## Crystals that contain tin: calculated density and mean nearest-neighbour distance

Calculated values of the density and mean nearest-neighbour distance are reported for 11 crystals that contain tin. The unnamed code was used throughout, with r2SCAN as the method.

| crystal | structure | density (g/cm³) | mean nearest-neighbour distance (Å) |
|---|---|---|---|
| Si6SnC | P-42m | 3.322 | 2.1673 |
| MgCu2SnS4 | I-4 | 4.014 | 2.3408 |
| Si2Ge3Sn | Imm2 | 4.628 | 2.4327 |
| Si3Ge4SnC8 | Fmm2 | 5.213 | 1.9422 |
| Zn3Sn2As2O2 | I4/mmm | 6.693 | 2.3850 |
| LiSnPb | P6_3/mmc | 7.023 | 3.1180 |
| CuAgSn8 | C222 | 7.506 | 2.7933 |
| Ta2GeSn | P-6m2 | 8.522 | 2.6043 |
| AlCu3Ag3Sn | Pm | 8.811 | 2.6639 |
| Cu3AuSn4 | C2 | 9.082 | 2.6042 |
| Th3Co3SnPb2 | Amm2 | 11.962 | 2.8034 |

Of all entries, LiSnPb shows the largest mean nearest-neighbour distance (3.1180 Å) and Si3Ge4SnC8 the smallest (1.9422 Å). Crystals with a larger mean nearest-neighbour distance tend to have a higher density as well. Contrary to this tendency, LiSnPb has a larger mean nearest-neighbour distance than Cu3AuSn4 (3.1180 Å against 2.6042 Å), while its density is lower (7.023 g/cm³ against 9.082 g/cm³). Although CuAgSn8 and Th3Co3SnPb2 have nearly equal values of the mean nearest-neighbour distance, 2.7933 Å and 2.8034 Å, the density is 7.506 g/cm³ for CuAgSn8 and 11.962 g/cm³ for Th3Co3SnPb2.

These calculations do not reveal whether each of the crystals can be produced. Several of them have so far been described only on paper.